Crystals of the NiAs type: lattice parameter c and density of states at the Fermi level

Below are the lattice parameter c and density of states at the Fermi level of 11 crystals of the NiAs type. All values were calculated with r2SCAN using the unnamed code.

| crystal | c (Å) | DOS at the Fermi level (states/eV per atom) |
|---|---|---|
| MoP | 6.3998 | 0.428 |
| SiGe | 5.7679 | 0.331 |
| RhSn | 5.7426 | 0.332 |
| AlP | 5.7198 | 0.119 |
| RhPb | 5.8110 | 0.338 |
| NiTe | 5.2904 | 0.568 |
| CdTe | 7.0843 | 0.172 |
| ZrC | 5.3170 | 0.152 |
| RhBi | 5.6855 | 0.573 |
| GeTe | 7.2798 | 0.143 |
| LuS | 6.7788 | 0.588 |

Density of states at the Fermi level shows no clear dependence on lattice parameter c here. A mean lattice parameter c of 6.5515 Å is found for the 3 crystals that contain tellurium, against 5.9028 Å for the others. Lattice parameter c ranges from 5.2904 Å for NiTe to 7.2798 Å for GeTe.